## Computed values of electronic permittivity and birefringence for crystals of space group P-4m2 that contain oxygen

Listed below are 9 crystals of space group P-4m2 that contain oxygen with their electronic permittivity and birefringence. The values were calculated in VASP at the PBEsol level. The column of mean atomic mass was derived from the formulas alone.

```
crystal,mean atomic mass (u),electronic relative permittivity,"birefringence, extraordinary less ordinary index"
TiGe3O8,32.8,2.519,0.0006
Ti3SiO8,25.0,2.929,-0.0029
Ti3GeO8,28.7,2.932,-0.0094
Li4Ti2SiGeO10,21.3,3.683,-0.0734
ZrHf3O8,62.9,5.249,-0.1096
LuNbO4,55.3,6.590,-0.4032
YNbO4,41.0,6.691,-0.3916
HfTiO4,48.4,6.736,-0.3030
ZrTiO4,33.8,6.962,-0.3176
```

The highest birefringence in the table, 0.0006, was found for TiGe3O8. The lowest, -0.4032, was found for LuNbO4. In most cases, a higher birefringence went with a lower electronic permittivity. The tendency did not hold for HfTiO4 and LuNbO4. HfTiO4 had a birefringence of -0.3030 and an electronic permittivity of 6.736, while LuNbO4 had -0.4032 and 6.590, so the higher birefringence came with the higher electronic permittivity. Of the crystals in the table, 3 contain germanium. Their birefringence averaged -0.0274, whereas the others averaged -0.2546.